Collected below are the density of states near the Fermi level and maximum atomic spin moment of 13 crystals of three elements, obtained from LDA calculations carried out with SIESTA 5.4.2. The structures used here are those obtained from a preceding relaxation with PBE.

| crystal | DOS within 0.2 eV of the Fermi level (states/eV per atom) | max. spin moment of an atom (μB) |
|---|---|---|
| MnNi2Sn (Heusler) | 0.7 | 3.608 |
| Fe2Co2Au3 (I4mm) | 1.1 | 2.837 |
| Fe2Co2Pt3 (I4mm) | 0.9 | 2.832 |
| Cr2MoSn6 (C222) | 0.8 | 2.827 |
| Al3FeCo4 (P4/mmm) | 0.4 | 2.824 |
| FeCoNi2 (Pmm2) | 1.0 | 2.518 |
| FeCuP (P-62m) | 0.6 | 1.837 |
| Al5Co3Ru2 (P-6m2) | 0.9 | 0.791 |
| CoNi3N (R3m) | 1.1 | 0.271 |
| MgRuO3 (R-3) | 0.9 | 0.253 |
| Al2CoRh (P4/mmm) | 0.4 | 0.039 |
| CoCu3N (R3m) | 0.7 | 0.001 |
| Ni2CuIr (Pmmm) | 1.5 | 0.000 |

A mean density of states near the Fermi level of 0.6 states/eV per atom holds for the 3 crystals that contain aluminium, and one of 0.9 states/eV per atom for all other entries. Ordering the crystals by density of states near the Fermi level does not bring any clear order into their values of maximum atomic spin moment.